**Table of calculated minimum direct gap and formation energy for crystals that contain oxygen**

The table below lists the minimum direct gap and formation energy of 12 crystals that contain oxygen, calculated with PBEsol in VASP 6.6.1. The column for mean atomic mass is computed from the formula of each crystal and is independent of the method used. Whether all of these crystals can actually be prepared is not determined by the calculations, and several of them exist only on paper.

\begin{tabular}{lrrrr}
\hline
crystal & structure & mean atomic mass (u) & minimum direct gap (eV) & formation energy (eV/atom) \\
\hline
Y2O3 & Pnma & 45.16 & 2.65 & -3.6115 \\
Zr3TiO8 & P2/m & 37.46 & 2.42 & -3.3797 \\
LaTaO4 & P2\_1/c & 63.98 & 3.54 & -3.3397 \\
Sr2HfSiO6 & Fm-3m & 47.78 & 4.29 & -3.2734 \\
LaSc2BiO6 & P4/mmm & 53.38 & 1.91 & -2.7973 \\
HfTiSn2O8 & C2/m & 49.31 & 1.99 & -2.5695 \\
BaSnP2O8 & C2/m & 37.16 & 4.00 & -2.4712 \\
Sc2CuAgO4 & P-6m2 & 40.67 & 2.31 & -2.3927 \\
Y2SnPbO6 & R32 & 59.97 & 1.22 & -2.3501 \\
TaTlO3 & Pbcm & 86.67 & 3.06 & -2.1017 \\
WSiGe2O8 & C2 & 40.43 & 1.50 & -1.8799 \\
GaHO2 & Pnnm & 25.68 & 3.52 & -1.6735 \\
\hline
\end{tabular}

Sorting the crystals by formation energy does not bring out any consistent trend in the minimum direct gap. The largest minimum direct gap in the table belongs to Sr2HfSiO6 (4.29 eV), the smallest to Y2SnPbO6 (1.22 eV).